# Comparing work function, surface energy and mean nearest-neighbour distance across films with (010) faces that contain copper

Below are 18 films with (010) faces that contain copper. Their work function, surface energy and mean nearest-neighbour distance come from calculations with PBEsol in GPAW.

```
crystal        crystal structure    film  work function (eV)  surface energy (J/m²)  mean nearest-neighbour distance (Å)
NiCu2(010)                  Immm   8.8 Å                 4.9                    2.1                                 2.46
CuRuBC(010)                 Amm2   5.3 Å                 5.1                    2.0                                 1.86
NiCu5(010)                  C2/m  11.3 Å                 4.6                    1.9                                 2.47
CoCuSi2(010)              Pmc2_1   5.6 Å                 4.1                    1.8                                 2.31
Cu3AgPt2(010)               Amm2   3.7 Å                 4.8                    1.7                                 2.52
MgCu2O3(010)                Pmmn  18.7 Å                 5.6                    1.4                                 1.95
CuIrGe2(010)                Pnnm   6.6 Å                 4.5                    1.4                                 2.42
Al3Cu(010)                  C2/m   4.2 Å                 4.4                    1.3                                 2.64
Al5Cu3Ir(010)               Imm2  13.0 Å                 4.6                    1.2                                 2.49
Al4Cu(010)                  Immm   7.7 Å                 4.5                    1.2                                 2.66
CuPdSn2(010)                Pnnm   3.5 Å                 4.3                    0.9                                 2.58
CdCuGe(010)                 Ima2  12.7 Å                 4.4                    0.8                                 2.61
Ca2Cu(010)                  Pnma   4.1 Å                 2.8                    0.7                                 2.67
CuAuSn2(010)                Pnnm   3.6 Å                 4.4                    0.7                                 2.63
In8CuAu(010)                C222   6.0 Å                 4.0                    0.5                                 2.73
CuAsS(010)                  Pnma   7.5 Å                 5.1                    0.5                                 2.24
Cu2GeSe3(010)                 Cc   5.9 Å                 5.3                    0.4                                 2.38
CuSe2(010)                  Pnnm   6.1 Å                 5.2                    0.2                                 2.42
```

Of all the crystals, In8CuAu(010) has the largest mean nearest-neighbour distance (2.73 Å). CuRuBC(010) has the smallest mean nearest-neighbour distance (1.86 Å). There is a trend in the table. Crystals with a larger work function tend to have a smaller mean nearest-neighbour distance. Compare Cu3AgPt2(010) with CoCuSi2(010). The work function is larger for Cu3AgPt2(010) (4.8 eV) than for CoCuSi2(010) (4.1 eV). But the mean nearest-neighbour distance of Cu3AgPt2(010) (2.52 Å) is larger than that of CoCuSi2(010) (2.31 Å). Al4Cu(010) and CuPdSn2(010) are also an exception. Al4Cu(010) has the larger work function (4.5 eV against 4.3 eV), but its mean nearest-neighbour distance is larger (2.66 Å against 2.58 Å).